Calculated surface energy and mean nearest-neighbour distance of films with (100) faces

Ran 14 films with (100) faces in UPET with PET-OMat-S. The table lists the resulting surface energy and mean nearest-neighbour distance.

| crystal | crystal structure | film | surface energy (J/m²) | mean nearest-neighbour distance (Å) |
|---|---|---|---|---|
| Pb4Te3S(100) | C2/m | 14.5 Å | 0.321 | 2.973 |
| HfTi3(100) | Imm2 | 6.0 Å | 1.781 | 2.813 |
| TiW4(100) | C2/m | 19.2 Å | 3.347 | 2.670 |
| In3As2P(100) | I-4m2 | 8.5 Å | 0.475 | 2.613 |
| TiAl2Cu(100) | Imm2 | 4.1 Å | 1.509 | 2.610 |
| Mn2Al5(100) | P4/mbm | 8.8 Å | 1.539 | 2.589 |
| Fe2PdPt(100) | I4/mmm | 3.8 Å | 1.916 | 2.589 |
| TiMo6(100) | C2/m | 8.9 Å | 2.966 | 2.579 |
| MoSiGe(100) | I4mm | 6.6 Å | 2.107 | 2.578 |
| LaPt2Si2(100) | P4/nmm | 4.3 Å | 1.132 | 2.544 |
| NiPtSiGe(100) | P2_1 | 14.6 Å | 0.693 | 2.412 |
| Ni4BiAs3(100) | Imm2 | 5.5 Å | 0.852 | 2.362 |
| Ti3Cr2N5(100) | C2/m | 8.4 Å | 2.022 | 1.958 |
| Si3C(100) | Fmm2 | 6.8 Å | 1.227 | 1.872 |

Sorting by mean nearest-neighbour distance says little about surface energy here. Mean surface energy for the 5 crystals that contain titanium: 2.325 J/m². For the rest: 1.140 J/m².